### Calculated mean nearest-neighbour distance and surface energy across films that contain germanium

Listed below are 12 films that contain germanium with their mean nearest-neighbour distance and surface energy, all calculated with PET-MAD-S 1.6 in UPET.

```
crystal          crystal structure    film  mean nearest-neighbour distance (Å)  surface energy (J/m²)
W3Si5Ge(010)                    Cm   6.8 Å                               2.5556                    2.1
W3Si4Ge2(010)                 C2/m   6.8 Å                               2.5651                    2.0
TaGe2(001)                    Fddd   6.7 Å                               2.6184                    1.7
WSiGe(010)                    Pmmn  16.1 Å                               2.5897                    1.7
WGe2(110)                   I4/mmm  14.0 Å                               2.6088                    1.5
TiPtGe2(100)                Pmn2_1   7.4 Å                               2.5176                    1.4
Pt2SiGe(010)                P2_1/m   5.5 Å                               2.4146                    1.4
GeSnO4(100)                   Cmmm   9.7 Å                               1.9019                    1.4
MgGeN2(11-20)                 P3m1  11.2 Å                               1.8536                    1.2
ThGe2(001)                    Cmcm   6.0 Å                               2.7295                    1.1
Si4Ge3C(010)                    Cm   5.5 Å                               2.1364                    1.1
Sr2Ca2SiGe(100)             Pmn2_1   7.4 Å                               2.9680                    0.8
```

Here, mean nearest-neighbour distance and surface energy show no consistent connection. Sr2Ca2SiGe(100) has the largest mean nearest-neighbour distance in the table, at 2.9680 Å, and MgGeN2(11-20) the smallest, at 1.8536 Å.